This table lists the surface energy and mean nearest-neighbour distance of 10 films with (010) faces, calculated with MACE-MPA-0 in MACE 0.3.16.

| crystal | crystal structure | film | surface energy (J/m²) | mean nearest-neighbour distance (Å) |
|---|---|---|---|---|
| NiPtRu2(010) | Cm | 4.0 Å | 2.4 | 2.495 |
| GaAlAs2(010) | Cm | 4.0 Å | 0.6 | 2.443 |
| TiO2(010) | Pbcn | 11.2 Å | 0.8 | 1.856 |
| In2O3(010) | Pbcn | 11.0 Å | 1.3 | 2.140 |
| W3Si4Ge2(010) | C2/m | 6.9 Å | 1.7 | 2.578 |
| Ag2PdO2(010) | Immm | 4.6 Å | 0.6 | 2.127 |
| Sc5GaN6(010) | C2/m | 4.7 Å | 2.7 | 2.165 |
| Ta2VCN2(010) | Amm2 | 18.1 Å | 2.7 | 1.988 |
| InBi(010) | Immm | 15.5 Å | 0.2 | 3.117 |
| NbW2Mo3(010) | Amm2 | 9.0 Å | 3.0 | 2.710 |

Within the table, the mean nearest-neighbour distance is largest for InBi(010), at 3.117 Å, and smallest for TiO2(010), at 1.856 Å. The values of the mean nearest-neighbour distance and of the surface energy appear unrelated across these crystals. In2O3(010) and Sc5GaN6(010) differ little in the mean nearest-neighbour distance, at 2.140 Å and 2.165 Å, but their surface energy, 1.3 J/m² and 2.7 J/m², is distinctly different.